Maximum atomic spin moment and gap between filled and empty levels in point defects in crystals that contain sulfur

The table lists maximum atomic spin moment and gap between filled and empty levels for 9 point defects in crystals that contain sulfur. All values were calculated with HISS in the unnamed plane-wave code. All structures come from an earlier relaxation with r2SCAN.

```json
[
  {"crystal": "Ga2SeS2", "crystal structure": "I4_1md", "defect": "Hg-doped, cell of 30 atoms", "max. spin moment of an atom (μB)": 0.50, "gap between filled and empty levels (eV)": 0.50},
  {"crystal": "Cu2AgAsS4", "crystal structure": "I-42m", "defect": "S-on-As antisite, cell of 40 atoms", "max. spin moment of an atom (μB)": 0.15, "gap between filled and empty levels (eV)": 0.89},
  {"crystal": "Ga2S3", "crystal structure": "Cc", "defect": "Hg-doped, cell of 40 atoms", "max. spin moment of an atom (μB)": 0.53, "gap between filled and empty levels (eV)": 1.08},
  {"crystal": "Ga2Ag2Te3S", "crystal structure": "C2", "defect": "P-doped, cell of 32 atoms", "max. spin moment of an atom (μB)": 0.36, "gap between filled and empty levels (eV)": 0.68},
  {"crystal": "BeS", "crystal structure": "zinc blende", "defect": "Si-doped, cell of 54 atoms", "max. spin moment of an atom (μB)": 0.54, "gap between filled and empty levels (eV)": 0.00},
  {"crystal": "Mg2InAgS4", "crystal structure": "I-42m", "defect": "5% Bi", "max. spin moment of an atom (μB)": 0.33, "gap between filled and empty levels (eV)": 1.44},
  {"crystal": "In5AgSe4S4", "crystal structure": "P-42m", "defect": "N-doped, cell of 28 atoms", "max. spin moment of an atom (μB)": 0.79, "gap between filled and empty levels (eV)": 1.42},
  {"crystal": "CuSbS2", "crystal structure": "Pnma", "defect": "Mn-doped, cell of 32 atoms", "max. spin moment of an atom (μB)": 4.41, "gap between filled and empty levels (eV)": 0.00},
  {"crystal": "Mg2InCuS4", "crystal structure": "I-42m", "defect": "Bi-doped, cell of 32 atoms", "max. spin moment of an atom (μB)": 0.28, "gap between filled and empty levels (eV)": 0.00}
]
```

By maximum atomic spin moment, Hg-doped Ga2S3 and Si-doped BeS are almost equal (0.53 μB and 0.54 μB). By gap between filled and empty levels, they are not: 1.08 eV against 0.00 eV. Compare maximum atomic spin moment with gap between filled and empty levels. No clear pattern emerges in this table. Of the crystals listed, 4 contain silver. On average their gap between filled and empty levels is 1.11 eV, against 0.32 eV for the rest.